Point defects in crystals that contain tungsten: substitution energy and density of states near the Fermi level

The substitution energy and density of states near the Fermi level listed here for 15 point defects in crystals that contain tungsten are calculated values (PBEsol, Quantum ESPRESSO 7.5).

```
crystal,crystal structure,defect,substitution energy (eV),DOS within 0.4 eV of the Fermi level (states/eV per atom)
WMo3N4,P-3m1,"Ru-doped, cell of 32 atoms",2.002,0.43
WN,wurtzite,"Ga-doped, cell of 36 atoms",1.295,0.59
PtRhW6,P4/mmm,"Au-doped, cell of 32 atoms",1.168,0.83
ZrWCO,R3m,"Nb-doped, cell of 28 atoms",0.996,0.32
YTaW4,F-43m,"Mo-doped, cell of 24 atoms",0.899,0.46
Al10WMo,P312,"Ga-doped, cell of 36 atoms",0.349,0.19
WMo2,CdI2 type,"Cr-doped, cell of 27 atoms",0.338,0.63
W3Mo4,R3m,"Cr-doped, cell of 28 atoms",0.330,0.58
W,bcc,"Mo-doped, cell of 32 atoms",-0.018,0.47
NbW2,cubic Laves,"Y-doped, cell of 24 atoms",-0.078,0.84
NbWSi3C5,P3m1,"V-doped, cell of 40 atoms",-0.175,0.32
TiW2,CdI2 type,"Mo-doped, cell of 27 atoms",-0.176,0.81
TiWCS,P-6m2,"Mo-doped, cell of 32 atoms",-0.530,0.44
TaW2N3,R32,"Ti-doped, +2% biaxial strain in the (0001) plane, cell of 24 atoms",-1.950,0.44
WMoN2,P6_3/mmc,"Ti-doped, cell of 32 atoms",-3.618,0.33
```

A plot of substitution energy against density of states near the Fermi level for these crystals would show scatter rather than a trend. The substitution energy ranges from -3.618 eV for Ti-doped WMoN2 to 2.002 eV for Ru-doped WMo3N4. Only neutral defects are considered, and the atoms removed or added are exchanged with the pure elements.